Films that contain oxygen: surface energy, ionisation energy, band gap and mean nearest-neighbour distance

For 7 films that contain oxygen we list here the surface energy, ionisation energy, band gap and mean nearest-neighbour distance, which were obtained from calculations with PBE, carried out in VASP.

```
crystal         crystal structure    film  surface energy (J/m²)  ionisation energy (eV)  band gap (eV)  mean nearest-neighbour distance (Å)
VMnO4(001)                 P2_1/c   7.3 Å                    0.9                     6.1           0.25                               1.7994
ZnO(001)                rock salt   6.5 Å                    0.6                     5.2           0.64                               2.1511
Na2HgO2(100)               I4/mmm   6.9 Å                    0.5                     3.2           0.87                               2.0780
SrSnO3(100)                  Pnma  11.6 Å                    1.1                     6.0           1.29                               2.1412
Sr2TiSnO6(100)             P4/mbm   5.7 Å                    0.8                     5.5           2.53                               2.0314
AlGaO3(0001)                  R-3  17.9 Å                    0.9                     6.5           3.56                               1.8852
ZrHfO4(100)                 I-4m2   8.0 Å                    0.9                     6.7           3.93                               2.0018
```

The surface energy and the ionisation energy tend to go together: where the surface energy is higher, the ionisation energy is mostly higher as well. The tendency does not hold everywhere. Compared with AlGaO3(0001), SrSnO3(100) has the higher surface energy (1.1 J/m² against 0.9 J/m²) but an ionisation energy that is lower, 6.0 eV against 6.5 eV. Of the crystals listed, ZrHfO4(100) has the highest ionisation energy, 6.7 eV, and Na2HgO2(100) the lowest, at 3.2 eV.